Distance to the site's neighbours, change in volume per atom and density of states near the Fermi level across a set of point defects in crystals that contain cobalt

We calculated the distance to the site's neighbours, change in volume per atom and density of states near the Fermi level of 9 point defects in crystals that contain cobalt with LDA, running the calculations in GPAW. The table gathers the results.

```
crystal     crystal structure                                               defect  mean distance to neighbours (Å)  change in volume (%)  DOS within 0.4 eV of the Fermi level (states/eV per atom)
CoNiPd2Ge4                 Pm                                               25% Ga                           2.5556                -0.421                                                      0.374
TaCo6W                  P-6m2  16.7% Ni, +0.75% biaxial strain in the (0001) plane                           2.5073                 0.206                                                      0.847
CoSi2                fluorite                           Bi-doped, cell of 24 atoms                           2.4313                 4.550                                                      0.319
TaNb3Co8                P-4m2                           Hf-doped, cell of 24 atoms                           2.7942                 0.725                                                      1.396
Y2Ga8Co                P4/mmm                                             12.5% In                           2.9809                 3.482                                                      0.338
FeCo7                  P4/mmm                                             14.3% Au                           2.5512                 9.025                                                      1.308
CoNiSi4                  R-3m                                               25% As                           2.5869                 6.437                                                      0.346
Al6CoNi                 P-6m2                                             16.7% Zn                           2.3615                -1.352                                                      0.214
Co2C                     Pnnm                                                25% P                           2.1681                 5.466                                                      0.908
```

The largest distance to the site's neighbours belongs to Y2Ga8Co with 12.5% In (2.9809 Å), the smallest to Co2C with 25% P (2.1681 Å). Plotting density of states near the Fermi level against distance to the site's neighbours for these crystals would give no clear trend. Even with nearly equal distance to the site's neighbours, at 2.5556 Å for CoNiPd2Ge4 with 25% Ga and 2.5512 Å for FeCo7 with 14.3% Au, the two crystals differ clearly in density of states near the Fermi level, which is 0.374 states/eV per atom and 1.308 states/eV per atom.